The table below lists the lattice parameter a, density and minimum optical phonon frequency of 7 crystals of the Cu3Au type, all calculated with SevenNet-0 in SevenNet.

```
crystal,a (Å),density (g/cm³),min. optical phonon at Γ (cm⁻¹)
TiAg3,4.1330,8.738,101.0
VRh3,3.8164,10.745,103.0
CrRh3,3.8095,10.835,116.5
TaCo3,3.6409,12.308,107.7
TaRh3,3.9043,13.663,64.6
ThPt3,4.2412,17.789,53.7
TaIr3,3.9284,20.752,67.2
```

In most rows, lattice parameter a and minimum optical phonon frequency pull in opposite directions: a larger lattice parameter a usually comes with a lower minimum optical phonon frequency. The rule does not hold for every pair. TiAg3 has a larger lattice parameter a than TaRh3 (4.1330 Å against 3.9043 Å), yet a higher minimum optical phonon frequency (101.0 cm⁻¹ against 64.6 cm⁻¹). No simple trend in minimum optical phonon frequency appears down the group: TaCo3 107.7 cm⁻¹, TaRh3 64.6 cm⁻¹, TaIr3 67.2 cm⁻¹. At the top stands CrRh3, whose minimum optical phonon frequency of 116.5 cm⁻¹ is the highest in the table. At the other end lies ThPt3, at 53.7 cm⁻¹.